For 7 crystals that contain selenium, the table gives volume per atom and Fermi velocity. The values come from PBE calculations that I run in CP2K. Unlike the other columns, the mean atomic mass follows directly from the formula. With PBE, volumes are usually a little above the measured values, so the densities are a little too low.

<table>
<tr><th>crystal</th><th>structure</th><th>volume per atom (Å³)</th><th>mean atomic mass (u)</th><th>mean Fermi velocity (×10⁵ m/s)</th></tr>
<tr><td>ZnPbSeS</td><td>P4/mmm</td><td>23.832</td><td>96</td><td>7.0</td></tr>
<tr><td>CuSe</td><td>zinc blende</td><td>21.015</td><td>71</td><td>5.1</td></tr>
<tr><td>KTiSeO</td><td>Pmm2</td><td>24.356</td><td>45</td><td>1.7</td></tr>
<tr><td>InAuSe2</td><td>P3m1</td><td>29.522</td><td>117</td><td>3.1</td></tr>
<tr><td>MgCdTeSe</td><td>P4/mmm</td><td>25.415</td><td>86</td><td>4.9</td></tr>
<tr><td>HfFeSe</td><td>half-Heusler</td><td>16.326</td><td>104</td><td>2.1</td></tr>
<tr><td>HgAsSe2</td><td>R-3m</td><td>23.913</td><td>108</td><td>7.1</td></tr>
</table>

The mean atomic mass tells you little about the volume per atom here. The two show no clear link in this table. InAuSe2 has the largest volume per atom in the table, 29.522 Å³, and HfFeSe the smallest, 16.326 Å³.